Crystals of space group C2/c and their computed band gap and formation energy

The values of band gap and formation energy below were calculated, not measured. They cover 18 crystals of space group C2/c and were obtained with PBEsol in the unnamed plane-wave code.

| crystal | band gap (eV) | formation energy (eV/atom) |
|---|---|---|
| Fe5B2 | 0.0 | -0.27 |
| Sr2InPd2 | 0.0 | -0.65 |
| Mn5C2 | 0.0 | -0.20 |
| NaNbO3 | 3.7 | -2.51 |
| ScSbS2 | 0.0 | -1.21 |
| SrCoGe2O6 | 0.2 | -1.81 |
| LiZn2O3 | 0.0 | -1.37 |
| NaMgBO3 | 3.7 | -2.45 |
| LaBiO4 | 1.0 | -2.04 |
| Fe4B3 | 0.0 | -0.39 |
| MgZnO2 | 2.2 | -2.07 |
| Ce3ZrO8 | 1.9 | -3.47 |
| NaMgGaO3 | 2.2 | -1.93 |
| Na2Al3AgO6 | 2.1 | -2.33 |
| BaN2 | 0.0 | -0.67 |
| ScPS2 | 0.0 | -0.93 |
| NaMgAlO3 | 2.5 | -2.32 |
| Co4B3 | 0.0 | -0.34 |

The band gap and the formation energy tend to move in opposite directions. NaMgAlO3 and Ce3ZrO8 go against the tendency. The band gap is larger for NaMgAlO3, at 2.5 eV against 1.9 eV. Its formation energy is still higher, at -2.32 eV/atom against -3.47 eV/atom. For the formation energy, Ce3ZrO8 marks the low end of the table and Mn5C2 the high end. The formation energy increases steadily along NaMgBO3 -2.45 eV/atom, NaMgAlO3 -2.32 eV/atom, NaMgGaO3 -1.93 eV/atom. Only one element changes, going down its group. The 10 crystals that contain oxygen have a mean formation energy of -2.23 eV/atom. The others average -0.58 eV/atom.

Calculations with PBEsol usually underestimate band gaps compared with measurement.